# A worked example: band gaps in crystals that contain gallium

We calculated the band gaps of 9 crystals that contain gallium with LDA (VWN), running the calculations in FLEUR. The table gathers the results. The structures used here were relaxed beforehand with PBEsol, another method. Unlike the other values, the mean atomic mass is simply worked out from the formula of each crystal.

```
crystal        structure  mean atomic mass (u)  band gap (eV)
GaAlN2              P3m1                    31          2.902
ScAlGaN3            P3m1                    31          1.248
Mn2AlGaGe2          P4mm                    59          0.000
GaAlN2              R-3m                    31          2.189
GaAlAs2             P3m1                    62          0.581
GaP                 R-3m                    50          0.667
ScGaPd2          Heusler                    82          0.000
ZnGaAu      half-Heusler                   111          0.000
GaBP2              P-4m2                    36          0.209
```

- As a rough rule, crystals with a larger band gap tend to have a lower mean atomic mass.
- Not every pair follows this rule. GaAlAs2 has a larger band gap than Mn2AlGaGe2 (0.581 eV against 0.000 eV), yet its mean atomic mass is higher: 62 u against 59 u.
- Group the crystals by whether they contain nitrogen. The 3 that do have a mean band gap of 2.113 eV, the others one of 0.243 eV.